Crystals of space group P3m1 that contain antimony: elastic constant C11 and elastic constant C12

The table below lists the elastic constant C11 and elastic constant C12 of 10 crystals of space group P3m1 that contain antimony, calculated with PET-OMAD-S in UPET.

```
crystal    C11 (GPa)  C12 (GPa)
RbGaSbH        64.94         20
InB2Sb3       109.22         34
In3SbAsP       84.98         35
Ga2BSb3       102.36         36
AlGa2Sb2P      97.13         36
SrMgCuSb2      63.59         40
GaB2Sb3       131.06         44
Al4SbAs3      103.95         44
AlB5Sb6       152.42         49
GaB2SbAs2     165.58         52
```

The highest elastic constant C11 in the table was found for GaB2SbAs2, at 165.58 GPa. The lowest elastic constant C11 was that of SrMgCuSb2, at 63.59 GPa. As a tendency, a higher elastic constant C11 went with a higher elastic constant C12 in this table. The trend did not hold for InB2Sb3 and SrMgCuSb2: InB2Sb3 had the higher elastic constant C11 (109.22 GPa, against 63.59 GPa for SrMgCuSb2), but its elastic constant C12, 34 GPa, was lower than that of SrMgCuSb2, 40 GPa. We split the table into the 5 crystals that contain boron and the rest. Their mean elastic constants C11 were 132.13 GPa and 82.92 GPa.

These calculations said nothing about whether each crystal can be made. Some are known only on paper.